## Computed maximum atomic spin moment, degree of spin polarisation near the Fermi level, Fermi velocity and density of states near the Fermi level across crystals that contain copper

Here are 12 crystals that contain copper with their maximum atomic spin moment, degree of spin polarisation near the Fermi level, Fermi velocity and density of states near the Fermi level, all calculated with WC in SIESTA 5.4.2. Before these calculations, PBEsol serves to relax the crystal structures.

```
crystal            max. spin moment of an atom (μB)  degree of spin polarisation (%)  mean Fermi velocity (×10⁵ m/s)  DOS within 0.2 eV of the Fermi level (states/eV per atom)
CoCu2Pt (Pmmm)                                1.762                               72                           2.547                                                        1.1
CoNi2Cu (Pmm2)                                1.660                               70                           2.534                                                        1.1
CoCu (WC type)                                1.529                               66                           3.112                                                        1.0
Ni3Cu (Cmmm)                                  0.502                               67                           2.321                                                        1.3
MnCu2Sb (Heusler)                             3.667                               34                           4.538                                                        0.4
NiCu2Ru (P4/mmm)                              0.717                               47                           2.145                                                        1.4
CoNi2Cu (R3m)                                 1.601                               65                           3.024                                                        1.0
FeCu (R-3m)                                   2.435                               48                           3.877                                                        0.8
Co2Cu (P4/mmm)                                1.733                               81                           2.547                                                        1.4
CoCuPt2 (I-4m2)                               1.819                               52                           2.671                                                        1.0
CoCu (P4/nmm)                                 1.449                               59                           3.119                                                        0.9
NiCu (C2/m)                                   0.250                               47                           2.413                                                        1.0
```

Of all the crystals here, MnCu2Sb comes out with the highest Fermi velocity (4.538 ×10⁵ m/s), while NiCu2Ru has the lowest (2.145 ×10⁵ m/s). Crystals with a higher density of states near the Fermi level mostly have a lower Fermi velocity, though not without exception. Against this tendency, CoCu2Pt has a higher density of states near the Fermi level than NiCu (1.1 states/eV per atom against 1.0 states/eV per atom) and yet a higher Fermi velocity (2.547 ×10⁵ m/s against 2.413 ×10⁵ m/s). Of the crystals in the table, 5 contain nickel. Their mean Fermi velocity is 2.487 ×10⁵ m/s, against 3.202 ×10⁵ m/s for the others.